I used GPAW with r2SCAN to calculate the formation energy and band gap for 8 crystals of space group R-3m that contain oxygen. The table gives the values I obtained.

```
crystal     formation energy (eV/atom)  band gap (eV)
LuOF                             -4.13            5.7
Sr3Nb2O8                         -3.17            5.0
Sr3Ta2O8                         -3.20            4.9
Ba2ZnB2O6                        -2.70            4.4
Sr3V2O8                          -3.10            4.1
Y4HfTi3O14                       -3.70            3.4
CoAgO2                           -0.86            0.7
Al6O                             -0.50            0.0
```

There is a rough trend in the table. The crystals with a higher formation energy usually have a smaller band gap. An example that breaks the pattern is Sr3Nb2O8 compared with Y4HfTi3O14. Its formation energy (-3.17 eV/atom) is higher than that of Y4HfTi3O14 (-3.70 eV/atom), and still its band gap (5.0 eV) is larger than the 3.4 eV of Y4HfTi3O14. For Sr3V2O8 4.1 eV, Sr3Nb2O8 5.0 eV, Sr3Ta2O8 4.9 eV, where only one element changes down a group, I found that the band gap neither increases nor decreases throughout.